Films with (11-20) faces: surface energy and mean nearest-neighbour distance

All entries are calculated values: the surface energy and mean nearest-neighbour distance of 11 films with (11-20) faces, computed with Stillinger-Weber using LAMMPS 22 Jul 2025.

\begin{tabular}{lrrrr}
\hline
crystal & crystal structure & film & surface energy (J/m²) & mean nearest-neighbour distance (Å) \\
\hline
ZnTe(11-20) & wurtzite & 6.4 Å & 0.720 & 2.6419 \\
Zn5Te4Se(11-20) & R3m & 8.5 Å & 0.732 & 2.5837 \\
Zn2Cd3Te3S2(11-20) & R3m & 8.5 Å & 0.635 & 2.5598 \\
ZnHgTeSe(11-20) & P3m1 & 10.8 Å & 0.627 & 2.5503 \\
Zn3Te2Se(11-20) & P3m1 & 8.4 Å & 0.750 & 2.5484 \\
Cd3Hg2Se2S3(11-20) & R3m & 8.6 Å & 0.748 & 2.5482 \\
Zn4CdTeSe4(11-20) & R3m & 8.2 Å & 0.771 & 2.4949 \\
Zn4CdSe5(11-20) & R3m & 8.2 Å & 0.891 & 2.4673 \\
ZnHgSeS(11-20) & R3m & 8.3 Å & 0.790 & 2.4291 \\
Zn2SeS(11-20) & R3m & 7.8 Å & 1.040 & 2.3798 \\
Zn3Cd2S5(11-20) & R3m & 7.8 Å & 1.040 & 2.3734 \\
\hline
\end{tabular}

Among the entries, 6 crystals contain tellurium. Their mean surface energy is 0.706 J/m², against 0.902 J/m² for the rest of the table. A higher surface energy is, for most entries, accompanied by a smaller mean nearest-neighbour distance. This does not apply to every pair. ZnTe(11-20) has a higher surface energy than ZnHgTeSe(11-20) (0.720 J/m² and 0.627 J/m²) and nevertheless a larger mean nearest-neighbour distance (2.6419 Å and 2.5503 Å).